## Calculated shear modulus, elastic constant C44 and longitudinal speed of sound for crystals of space group R3m

Below, the shear modulus, elastic constant C44 and longitudinal speed of sound are listed for 6 crystals of space group R3m. These values were obtained from calculations with PET-OMat-S in UPET.

```
crystal	shear modulus (GPa)	C44 (GPa)	longitudinal speed of sound (km/s)
Cd2TeS	12.3	9	3.4
Li4NiHg2Sn	19.5	17	3.1
AlIn4As3P2	29.2	26	4.4
Ga2Cu2Pt	25.0	28	3.8
Ni2PdPt	78.9	69	4.8
TiNbAsC	76.3	89	6.5
```

The longitudinal speed of sound ranges from 3.1 km/s for Li4NiHg2Sn to 6.5 km/s for TiNbAsC. A tendency can be seen for the shear modulus to be higher where the longitudinal speed of sound is higher. Against this tendency, Cd2TeS has a higher longitudinal speed of sound than Li4NiHg2Sn (3.4 km/s against 3.1 km/s) and still a lower shear modulus (12.3 GPa against 19.5 GPa).